# Debye temperature, elastic constant C44, effective hole mass and elastic constant C11 calculated for crystals with the zinc-blende structure

Calculations with PBEsol, run in CP2K, gave the Debye temperature, elastic constant C44, effective hole mass and elastic constant C11 of 8 crystals with the zinc-blende structure, which are listed in the table.

```
crystal  elastic Debye temperature (K)  C44 (GPa)  hole mass (mₑ)  C11 (GPa)
SiC                               1154        245            0.49      389.5
GeC                                714        183            0.34      306.3
AlAs                               379         50            0.22      104.0
ZnSe                               276         41            0.20       88.3
AlSb                               282         36            0.16       77.5
ZnTe                               226         32            0.16       71.4
CuI                                191         26            0.34       61.2
CuCl                               154          7            0.53       72.0
```

A higher elastic constant C44 tended to go with a higher Debye temperature in this set. The tendency did not hold for ZnSe and AlSb. Although the elastic constant C44 of ZnSe was higher (41 GPa, compared with 36 GPa), its Debye temperature came out lower (276 K, compared with 282 K). The highest elastic constant C44 in the table was found for SiC (245 GPa), the lowest elastic constant C44 for CuCl (7 GPa).